Point defects in crystals that contain hafnium: outward shift of the neighbours, defect formation energy and maximum shift of a host atom

The following outward shift of the neighbours, defect formation energy and maximum shift of a host atom of 9 point defects in crystals that contain hafnium come from calculations I ran in the unnamed plane-wave code with r2SCAN+D3(BJ).

| crystal | crystal structure | defect | mean outward shift of neighbours (Å) | defect formation energy (eV) | max. shift of a host atom (Å) |
|---|---|---|---|---|---|
| Hf3TaSe6S2 | P2/m | Se vacancy (next to 1 Hf and 2 Ta), cell of 35 atoms | 0.41 | 2.74 | 0.5 |
| ZrHf2Se6 | C2/m | Se vacancy (next to 1 Hf and 2 Zr), cell of 26 atoms | 0.34 | 3.70 | 0.4 |
| Hf4TiSe10 | P-3m1 | Se vacancy (site 5 of 5), cell of 44 atoms | 0.30 | 4.06 | 0.3 |
| Zr2Hf3Se7S3 | P3m1 | Se-on-S antisite (site 3 of 3), cell of 45 atoms | 0.04 | 0.49 | 0.1 |
| Hf2TeSe2S | Pm | Se-on-S antisite, cell of 24 atoms | 0.02 | 0.48 | 0.0 |
| HfNb2SnS8 | P3m1 | S vacancy (site 2 of 8), cell of 47 atoms | 0.00 | 4.37 | 0.0 |
| HfSn2SeS5 | P3m1 | Hf-on-Sn antisite (next to 6 S), cell of 36 atoms | -0.01 | -3.30 | 0.0 |
| ZrHf2N4 | Cmcm | Hf-on-Zr antisite, cell of 42 atoms | -0.01 | 0.03 | 0.0 |
| Hf2Pd | antifluorite | Pd vacancy, cell of 23 atoms | -0.11 | 2.94 | 0.1 |

Of all entries, the Se vacancy in Hf3TaSe6S2 shows the largest outward shift of the neighbours (0.41 Å) and the Pd vacancy in Hf2Pd the smallest (-0.11 Å). I see a general tendency for maximum shift of a host atom and outward shift of the neighbours to increase together. The tendency does not hold for the Pd vacancy in Hf2Pd and the Se-on-S antisite in Hf2TeSe2S. Although the Pd vacancy in Hf2Pd has the larger maximum shift of a host atom, 0.1 Å compared with 0.0 Å, its outward shift of the neighbours of -0.11 Å is smaller than the 0.02 Å of the Se-on-S antisite in Hf2TeSe2S. I find a mean outward shift of the neighbours of 0.18 Å for the 6 crystals that contain selenium and of -0.04 Å for the remainder.

The defect energies are for neutral defects, with atoms exchanged with the pure elements.